# Density, formation energy, band gap and lattice parameter b in a set of crystals of space group Pm that contain selenium

CP2K was used with LDA for all entries. The table holds density, formation energy, band gap and lattice parameter b. It covers 13 crystals of space group Pm that contain selenium.

```
crystal        density (g/cm³)  formation energy (eV/atom)  band gap (eV)   b (Å)
Hg4Te2SeS                  8.1                      -0.178          0.000  4.3930
Sn2Pb6TeSe7                8.2                      -0.456          0.000  4.2573
Cd2Hg8TeSeS8               7.4                      -0.315          0.000  4.1728
Bi2Sb6Te6Se5S              6.8                      -0.194          0.183  4.1530
ZnHg3Se2S2                 7.5                      -0.359          0.000  4.1146
Cd6Sn2TeSe7                7.1                      -0.423          0.000  4.0679
Sc3SbTe3Se3                5.5                      -1.125          0.626  3.9724
In8Se7S                    5.6                      -0.510          0.260  3.9652
In4SeS3                    5.7                      -0.604          0.481  3.9651
Ge6Te2Se3S                 5.9                      -0.176          0.221  3.9498
Sb4Se3S3                   5.5                      -0.271          0.782  3.9061
Ga4Te2SeS                  5.2                      -0.474          0.413  3.8573
Ga8Se7S                    5.1                      -0.590          0.798  3.7059
```

The band gap tends to go against the density. Crystals whose density is higher mostly have a band gap that is smaller. An exception is Sc3SbTe3Se3 compared with Ga4Te2SeS. Its density is higher: 5.5 g/cm³ versus 5.2 g/cm³. Its band gap is larger: 0.626 eV versus 0.413 eV.